The table lists change in volume per atom, maximum gap near the Fermi level and substitution energy for 9 cadmium-doped crystals, calculated with PBEsol in the unnamed plane-wave code.

```
crystal      crystal structure                      defect  change in volume (%)  max. gap near the Fermi level (eV)  substitution energy (eV)
La2O3                    P-3m1  Cd-doped, cell of 45 atoms                -0.143                                3.53                     7.832
Al3In5As4P4                 Cm  Cd-doped, cell of 32 atoms                -0.412                                0.51                     0.735
AlAgO2                  Pna2_1  Cd-doped, cell of 32 atoms                 2.727                                0.52                     6.654
PbTiO3                    P4mm  Cd-doped, cell of 40 atoms                 6.547                                1.93                     8.831
Y2O3                     P-3m1  Cd-doped, cell of 45 atoms                 0.510                                3.82                     8.167
Tl2BiSbTe4                 P-1  Cd-doped, cell of 32 atoms                -1.825                                0.31                     0.580
Mg2InAgTe4               I-42m  Cd-doped, cell of 40 atoms                -0.217                                1.09                     0.720
GaIn3P4                   Amm2  Cd-doped, cell of 32 atoms                -0.296                                0.46                     0.976
ZrO2                  P4_2/nmc  Cd-doped, cell of 48 atoms                 0.946                                3.87                    11.059
```

Of all entries, Cd-doped ZrO2 shows the highest substitution energy (11.059 eV) and Cd-doped Tl2BiSbTe4 the lowest (0.580 eV). The data show a tendency for maximum gap near the Fermi level to increase with substitution energy: entries with a higher substitution energy mostly have a larger maximum gap near the Fermi level. The tendency does not hold for Cd-doped GaIn3P4 compared with Cd-doped Mg2InAgTe4. With substitution energy values of 0.976 eV and 0.720 eV, their maximum gaps near the Fermi level are 0.46 eV and 1.09 eV, so the maximum gap near the Fermi level of Cd-doped GaIn3P4 is smaller.

Each defect is neutral, and the reference for its energy is the pure elements with which atoms are exchanged.